### On the volume per atom and density of crystals that contain silicon

Calculations with MACE-MPA-0 in MACE yield the volume per atom and density of 9 crystals that contain silicon, which the table collects. Unlike the other columns, the mean atomic mass is taken from the formula, not from the calculations.

| crystal | volume per atom (Å³) | density (g/cm³) | mean atomic mass (u) |
|---|---|---|---|
| ZrWSi (P-62m) | 16.738 | 10.03 | 101.05 |
| Si4Ge3Sn5 (P3m1) | 27.090 | 4.72 | 76.98 |
| Ba2TiSi2O8 (P4bm) | 15.260 | 4.24 | 38.98 |
| SiGeC (Imm2) | 14.173 | 4.40 | 37.58 |
| CsAlSiO4 (Pna2_1) | 17.117 | 3.49 | 36.00 |
| K6Si2O7 (P2_1/c) | 17.758 | 2.51 | 26.85 |
| Si6SnC7 (R3m) | 11.318 | 3.89 | 26.52 |
| Si2GeCO8 (C2) | 12.508 | 2.97 | 22.40 |
| TiSi3O8 (P-4) | 17.282 | 2.08 | 21.68 |

In this table, the volume per atom and the mean atomic mass are not related in any clear way.